This table covers volume per atom and density for 7 crystals of space group Fddd. The numbers come from calculations. They were run in VASP 6.6.1 with PBEsol. The mean atomic mass is not a calculated result. It follows from the formula.

| crystal | volume per atom (Å³) | mean atomic mass (u) | density (g/cm³) |
|---|---|---|---|
| ZrSn2 | 22.2 | 109.55 | 8.21 |
| Ge2Sn | 21.1 | 87.99 | 6.92 |
| MoSi2 | 13.2 | 50.71 | 6.36 |
| ZrSi2 | 16.2 | 49.13 | 5.04 |
| TiC2 | 8.4 | 23.96 | 4.71 |
| TiAl2 | 16.2 | 33.94 | 3.47 |
| S | 26.2 | 32.06 | 2.03 |

- A higher density mostly goes with a higher mean atomic mass. The link is not strict.
- TiC2 and TiAl2 break this trend. TiC2 has the higher density of the two, 4.71 g/cm³ against 3.47 g/cm³. Yet its mean atomic mass is lower: 23.96 u against 33.94 u.
- TiAl2 is the less dense crystal, although its atoms are heavier. The volume per atom settles it. It is 16.2 Å³ for TiAl2 and 8.4 Å³ for TiC2. Density equals mean atomic mass over volume per atom. The larger volume outweighs the larger mass.
- Among these crystals, ZrSn2 has the highest density. S has the lowest one.